Values of change in volume per atom and substitution energy in cadmium-doped crystals that contain phosphorus

The 8 cadmium-doped crystals that contain phosphorus in the table below were calculated with PET-OMat-S+D3(BJ) in UPET 0.3.1, and for each we give the change in volume per atom and substitution energy.

| crystal | crystal structure | defect | change in volume (%) | substitution energy (eV) |
|---|---|---|---|---|
| AlGa3P4 | P-43m | Cd-doped, cell of 32 atoms | 1.44 | 1.69 |
| Al6GaP7 | Cm | Cd-doped, cell of 42 atoms | 1.13 | 1.65 |
| AlIn5AsP5 | P3m1 | Cd-doped, cell of 48 atoms | 0.80 | 1.11 |
| Al2In3As3P2 | R3m | Cd-doped, cell of 30 atoms | -0.04 | 0.70 |
| GaIn2AsP2 | Cm | Cd-doped, cell of 36 atoms | -0.17 | 0.59 |
| NaSrIn3P4 | P-43m | Cd-doped, cell of 36 atoms | 0.60 | 0.55 |
| GaInSbP | Pm | Cd-doped, cell of 32 atoms | -0.59 | 0.25 |
| InB3Sb2P2 | R3m | Cd-doped, cell of 32 atoms | -0.65 | 0.23 |

Of all the entries, Cd-doped AlGa3P4 reaches the largest change in volume per atom (1.44 %), while Cd-doped InB3Sb2P2 has the smallest change in volume per atom (-0.65 %). The change in volume per atom and the substitution energy largely go together in this set: a larger change in volume per atom usually comes with a higher substitution energy. The trend does not hold for Cd-doped NaSrIn3P4 and Cd-doped Al2In3As3P2. Although the change in volume per atom of Cd-doped NaSrIn3P4 is larger (0.60 % versus -0.04 %), its substitution energy (0.55 eV) is lower than that of Cd-doped Al2In3As3P2 (0.70 eV). The mean change in volume per atom is 0.83 % among the 4 entries that contain aluminium and -0.20 % among those that do not. Each defect is neutral, and its energy is defined for atoms exchanged with the pure elements.